We report Young's modulus and elastic constant C44 of 10 crystals of two elements, all computed with AM05 using SIESTA 5.4.2.

```
crystal             Young's modulus (GPa)  C44 (GPa)
KI (rock salt)                      14.43       3.71
KCl (rock salt)                     23.48       6.61
PbSe (rock salt)                    72.01      17.22
YBi (rock salt)                     86.13      20.99
YSb (rock salt)                     97.44      24.07
YAs (rock salt)                    137.11      40.61
InAg3 (Cu3Au type)                  73.78      49.66
TiO (Pm-3m)                        160.58      49.83
MgAg (CsCl type)                    91.03      60.68
Cu3Ag (Cu3Au type)                 140.67      98.20
```

Crystals with a higher elastic constant C44 mostly have a higher Young's modulus as well. An exception is InAg3: its elastic constant C44 is higher than that of YSb (49.66 GPa against 24.07 GPa), yet its Young's modulus is lower (73.78 GPa against 97.44 GPa).